# Table of shear modulus, minimum direct gap and mean nearest-neighbour distance for crystals that contain lithium

For 7 crystals that contain lithium, we calculated the shear modulus, minimum direct gap and mean nearest-neighbour distance with PBE+D3(BJ) in SIESTA 5.4.2, and the results are collected below.

```
crystal             shear modulus (GPa)  minimum direct gap (eV)  mean nearest-neighbour distance (Å)
LiBr (wurtzite)                     5.5                     5.12                               2.5152
LiBr (zinc blende)                  6.0                     5.16                               2.5155
LiAgCl2 (R-3m)                     13.7                     3.15                               2.6096
BaLiP (P-62m)                      18.4                     0.72                               2.9959
Li2CuBr3 (P-3m1)                   18.9                     2.41                               2.6835
LiBr (NiAs type)                   21.3                     5.30                               2.7039
BaLiTeF (P4/nmm)                   25.2                     2.89                               2.7193
```

Of all the entries, BaLiTeF comes out with the highest shear modulus (25.2 GPa) and LiBr (wurtzite) with the lowest shear modulus (5.5 GPa). There is a general tendency here: where the mean nearest-neighbour distance is larger, the shear modulus is usually higher as well. One exception is BaLiP against LiBr (NiAs type): BaLiP has the larger mean nearest-neighbour distance (2.9959 Å against 2.7039 Å), yet its shear modulus is lower, at 18.4 GPa compared with 21.3 GPa.